Crystals that contain sodium: formation energy and density of states near the Fermi level

For 21 crystals that contain sodium, we calculated the formation energy and density of states near the Fermi level with PBE in VASP 6.6.1, and the results are listed in the table.

| crystal | formation energy (eV/atom) | DOS within 0.2 eV of the Fermi level (states/eV per atom) |
|---|---|---|
| Na2LiSn (P6_3/mmc) | -0.174 | 0.744 |
| Na2VF6 (P-31m) | -2.865 | 0.684 |
| NaSrInHg (P4/nmm) | -0.316 | 0.635 |
| NaV2S4 (P2/m) | -0.983 | 0.607 |
| KNaInHg (P4/nmm) | -0.102 | 0.586 |
| NaScInHg (P4/nmm) | -0.242 | 0.563 |
| Na2MnZnO4 (P-6m2) | -1.337 | 0.525 |
| NaCrF3 (Cmcm) | -2.381 | 0.522 |
| Na2NiO6 (R-3) | -0.683 | 0.503 |
| Na2MnSnTe4 (Cm) | -0.450 | 0.444 |
| NaLiHg2Te2 (P-3m1) | -0.337 | 0.425 |
| NaHg (Cmcm) | -0.259 | 0.391 |
| Na6GeO (P-6m2) | -0.264 | 0.337 |
| Na4Hg2SbAs (Amm2) | -0.254 | 0.330 |
| Na2ReMoO6 (R-3) | -1.865 | 0.277 |
| NaPt3C (P6/mmm) | 0.035 | 0.222 |
| Na2NiAs2 (Cmcm) | -0.378 | 0.221 |
| NaLiNb2Se6 (R32) | -0.707 | 0.210 |
| Na4PNCl2 (P3m1) | -0.924 | 0.173 |
| Na2CuO2 (Immm) | -1.061 | 0.151 |
| KNaAu2 (P4/mmm) | -0.256 | 0.145 |

In this table there is no clear relation between formation energy and density of states near the Fermi level. Take NaHg and KNaAu2. Their formation energies are close, -0.259 eV/atom and -0.256 eV/atom, while their densities of states near the Fermi level are clearly apart, 0.391 states/eV per atom and 0.145 states/eV per atom. If we split the table, the 3 crystals that contain indium average 0.595 states/eV per atom in density of states near the Fermi level, and the rest average 0.384 states/eV per atom. The highest density of states near the Fermi level in the table belongs to Na2LiSn, at 0.744 states/eV per atom, and the lowest to KNaAu2, at 0.145 states/eV per atom.